Effective electron mass, mean nearest-neighbour distance, band gap and effective hole mass of crystals that contain fluorine

The table holds calculated effective electron mass, mean nearest-neighbour distance, band gap and effective hole mass for 7 crystals that contain fluorine. The method was r2SCAN, and the program was GPAW.

| crystal | electron mass (mₑ) | mean nearest-neighbour distance (Å) | band gap (eV) | hole mass (mₑ) |
|---|---|---|---|---|
| InF (rock salt) | 0.2 | 2.7373 | 1.074 | 0.257 |
| HgHF (half-Heusler) | 0.3 | 2.3560 | 1.166 | 0.865 |
| TlF (rock salt) | 0.3 | 2.7782 | 2.293 | 0.494 |
| CsBiF4 (R-3m) | 1.3 | 2.4291 | 5.137 | 1.911 |
| Na2BrF (P4/mmm) | 0.4 | 2.7144 | 5.396 | 1.327 |
| CsHF2 (I4/mcm) | 0.5 | 1.6287 | 7.317 | 2.832 |
| CsMgF3 (cubic perovskite) | 0.4 | 2.2739 | 7.975 | 1.342 |

As a rule, the mean nearest-neighbour distance is smaller in the crystals whose effective hole mass is larger. The rule is not strict. Compare TlF and InF. The effective hole mass is larger for TlF, 0.494 mₑ against 0.257 mₑ. Still, the mean nearest-neighbour distance of TlF is larger, 2.7782 Å against 2.7373 Å. The mean nearest-neighbour distance ranges from 1.6287 Å for CsHF2 to 2.7782 Å for TlF.